The table below lists 15 films that contain gallium with their minimum direct gap, electron affinity and ionisation energy. All values were calculated with RPBE in GPAW. Structure relaxation was done beforehand, using PBEsol.

| crystal | crystal structure | film | minimum direct gap (eV) | electron affinity (eV) | ionisation energy (eV) |
|---|---|---|---|---|---|
| Al3GaO6(100) | – | 12 Å, Ga at the surface | 3.96 | 3.1 | 6.976 |
| GaP(110) | zinc blende | 3.8 Å | 2.26 | 3.5 | 5.411 |
| Ga2O3(100) | C2/m | 11.9 Å | 2.25 | 4.8 | 7.021 |
| GaN(10-10) | wurtzite | 11.0 Å | 1.76 | 3.8 | 5.549 |
| GaAlP2(11-20) | R3m | 7.7 Å | 1.75 | 4.2 | 5.541 |
| GaIn2P3(100) | Imm2 | 8.1 Å | 1.51 | 3.8 | 5.207 |
| GaBP2(11-20) | P3m1 | 3.5 Å | 1.39 | 4.0 | 5.320 |
| Al2Ga4SbAsP4(11-20) | – | 8 Å, As at the surface | 1.30 | 4.1 | 5.100 |
| AlGa2SbP2(11-20) | – | 8 Å, Sb at the surface | 1.28 | 4.0 | 4.954 |
| GaIn2As2P(010) | Cm | 8.3 Å | 1.25 | 3.7 | 4.968 |
| Ga2Te3(11-20) | R-3m | 8.1 Å | 0.87 | 4.0 | 4.822 |
| GaInN2(010) | Cm | 8.4 Å | 0.86 | 4.5 | 5.322 |
| AlGa2AsP2(11-20) | P3m1 | 5.9 Å | 0.54 | 4.8 | 5.221 |
| AlGa3As2P2(010) | Cm | 5.9 Å | 0.51 | 4.8 | 5.118 |
| AlGa2Sb2P(11-20) | P3m1 | 6.3 Å | 0.30 | 4.7 | 4.879 |

Crystals with a larger minimum direct gap tend to have a higher ionisation energy as well, though not in every case. Compare Al2Ga4SbAsP4(11-20) with GaInN2(010): Al2Ga4SbAsP4(11-20) has a larger minimum direct gap (1.30 eV versus 0.86 eV), and still its ionisation energy of 5.100 eV is lower than the 5.322 eV of GaInN2(010). AlGa2SbP2(11-20) is also an exception when compared with AlGa2AsP2(11-20). Its minimum direct gap is larger, 1.28 eV compared with 0.54 eV, while its ionisation energy is lower, 4.954 eV compared with 5.221 eV.